**Minimum direct gap, shear modulus and effective electron mass across crystals that contain chlorine**

We look at 13 crystals that contain chlorine. Their minimum direct gap, shear modulus and effective electron mass were calculated with PBEsol. The code was Quantum ESPRESSO 7.5. The mean atomic mass is not a calculated result. It follows from the formula.

| crystal | structure | minimum direct gap (eV) | shear modulus (GPa) | electron mass (mₑ) | mean atomic mass (u) |
|---|---|---|---|---|---|
| Li4NCl | R-3m | 1.9 | 32 | 0.4 | 13 |
| Li4PCl | R-3m | 0.7 | 18 | 0.3 | 16 |
| Na2GaH4ClO4 | P4/nmm | 4.1 | 16 | 0.4 | 18 |
| Na2InH4ClO4 | P4/nmm | 3.4 | 13 | 0.5 | 22 |
| Mg3PCl3 | Pm-3m | 2.3 | 37 | 0.3 | 30 |
| Na4Br3Cl | Pm-3m | 4.2 | 13 | 0.3 | 46 |
| Li2Ag2BrCl3 | R3m | 2.4 | 11 | 0.3 | 52 |
| Rb2ClF | P4/mmm | 4.8 | 10 | 0.5 | 56 |
| RbCl | CsCl type | 5.0 | 12 | 0.4 | 60 |
| Cs2NaInCl6 | Fm-3m | 3.1 | 12 | 0.4 | 62 |
| CsSrCl3 | Cmcm | 5.3 | 8 | 0.4 | 65 |
| KTlCl2 | P-3m1 | 3.5 | 8 | 0.4 | 79 |
| Pb2ClF3 | R3m | 3.9 | 14 | 0.8 | 84 |

As a rule, a higher shear modulus comes with a lower mean atomic mass. The rule is not strict. The tendency does not hold for Pb2ClF3 and Li2Ag2BrCl3. The shear modulus is 14 GPa for Pb2ClF3 and 11 GPa for Li2Ag2BrCl3. The mean atomic mass is 84 u for Pb2ClF3 and 52 u for Li2Ag2BrCl3, so higher for Pb2ClF3.